Crystals of space group Pmn2_1 that contain phosphorus: Debye temperature, shear modulus and lattice parameter c

For 8 crystals of space group Pmn2_1 that contain phosphorus, we calculate the Debye temperature, shear modulus and lattice parameter c with PET-MAD-S 1.6, running the calculations in UPET, and collect the results in the table below.

| crystal | elastic Debye temperature (K) | shear modulus (GPa) | c (Å) |
|---|---|---|---|
| Ag3PSe4 | 174.9 | 13.1 | 6.671 |
| LiBiPCl | 200.4 | 15.0 | 4.447 |
| In3AsP2 | 263.6 | 28.0 | 5.972 |
| Ga2InSbAsP | 281.3 | 32.8 | 5.918 |
| OsBiP | 345.1 | 97.2 | 6.428 |
| OsSbP | 418.8 | 117.4 | 6.328 |
| Ca6AsPN2 | 451.9 | 42.3 | 6.651 |
| GaAlP2 | 470.0 | 48.7 | 6.353 |

Between Ag3PSe4, at 13.1 GPa, and OsSbP, at 117.4 GPa, lie the shear moduli of all the other crystals. Crystals with a higher Debye temperature mostly have a higher shear modulus as well. Compare Ca6AsPN2 with OsBiP. The Debye temperature is higher for Ca6AsPN2, 451.9 K against 345.1 K, and still the shear modulus of Ca6AsPN2 is lower: 42.3 GPa against 97.2 GPa.